This table contains 10 crystals of space group F-43m. For each, the formation energy and phonon-limited resistivity at 300 K were calculated with r2SCAN in the unnamed code.

| crystal | formation energy (eV/atom) | resistivity from phonons at 300 K (μΩ cm) |
|---|---|---|
| BaSrTiNbO6 | -3.29 | 16.7 |
| TiCu4Ru | -0.04 | 80.0 |
| TiAlCuW | 0.08 | 73.4 |
| TiNbMo2 | -0.06 | 13.4 |
| NbWMo2 | -0.07 | 5.8 |
| TiAlIrW | -0.39 | 36.1 |
| Li2ZnAl | -0.23 | 6.2 |
| TaNbW2 | -0.06 | 7.1 |
| InCu4Pd | -0.11 | 14.9 |
| TiVIrMo | -0.59 | 18.7 |

TiAlCuW shows the highest formation energy in the table, 0.08 eV/atom. The lowest formation energy, -3.29 eV/atom, belongs to BaSrTiNbO6. No consistent trend connects the phonon-limited resistivity at 300 K with the formation energy here.